### Minimum direct gap, density and volume per atom of crystals of space group P2 from calculation

The following table reports calculated minimum direct gap, density and volume per atom for 8 crystals of space group P2, obtained with r2SCAN in GPAW 26.7.0.

```
crystal,minimum direct gap (eV),density (g/cm³),volume per atom (Å³)
Si10GeSn5,0.2,4.02,24.44
Hf2TiGeO8,3.5,6.72,12.46
MgCdW2O8,3.6,7.44,11.76
Hf2GeSnO8,3.9,8.29,11.29
LaYTaNbO8,4.3,6.70,13.00
TiSiGeO6,4.8,2.70,16.73
HfSiGeO6,5.2,3.82,18.13
ZrSiGeO6,5.3,2.92,18.22
```

A larger volume per atom is, for most of the crystals, accompanied by a lower density. Comparing Si10GeSn5 and TiSiGeO6 shows a deviation from this behaviour, since Si10GeSn5 combines a larger volume per atom (24.44 Å³ against 16.73 Å³) with a density that is higher (4.02 g/cm³ against 2.70 g/cm³). Si10GeSn5 has the larger volume per atom, yet it is denser than TiSiGeO6. The reason is the mean atomic mass, 59.19 u for Si10GeSn5 and 27.18 u for TiSiGeO6, which rises by more than the volume does, and density is simply this mass divided by the volume per atom. The density ranges from 2.70 g/cm³ for TiSiGeO6 to 8.29 g/cm³ for Hf2GeSnO8. A mean density of 3.36 g/cm³ is found for the 4 crystals that contain silicon, and one of 7.29 g/cm³ for all others.